The table below lists the shear modulus and volume per atom of 13 crystals of space group Pm, as calculated with PET-OMat-S in UPET 0.3.1.

| crystal | shear modulus (GPa) | volume per atom (Å³) |
|---|---|---|
| Cs4Sn3PbI12 | 4.56 | 47.61 |
| GaIn3Sb4 | 19.44 | 34.92 |
| Al2Ga5In3As10 | 32.63 | 25.43 |
| Al4Ga2Sb3P3 | 33.44 | 25.22 |
| CoNiCuAgSn4 | 28.71 | 19.29 |
| Zr4Pd3PtGe4 | 71.66 | 17.39 |
| TaNb2PdSi4 | 52.50 | 15.57 |
| Pd4Ir4Si5Ge3 | 67.99 | 15.36 |
| CoPt7Si8 | 62.37 | 14.85 |
| Ni2PtIrSi3Ge | 76.87 | 13.87 |
| Al5NiCuRu3 | 96.25 | 13.20 |
| MnFeCoNi6Pd3 | 76.14 | 12.35 |
| VSnN2F2 | 49.08 | 12.31 |

The shear modulus ranges from 4.56 GPa for Cs4Sn3PbI12 to 96.25 GPa for Al5NiCuRu3. On the whole, shear modulus and volume per atom move in opposite directions across the table, although individual crystals depart from this. This does not hold for Zr4Pd3PtGe4 and VSnN2F2. The shear modulus is 71.66 GPa for Zr4Pd3PtGe4 and 49.08 GPa for VSnN2F2, while the volume per atom is 17.39 Å³ and 12.31 Å³, so the volume per atom of Zr4Pd3PtGe4 is larger. A distinction can be drawn between the 3 crystals that contain tin, with a mean shear modulus of 27.45 GPa, and the rest, with 58.93 GPa.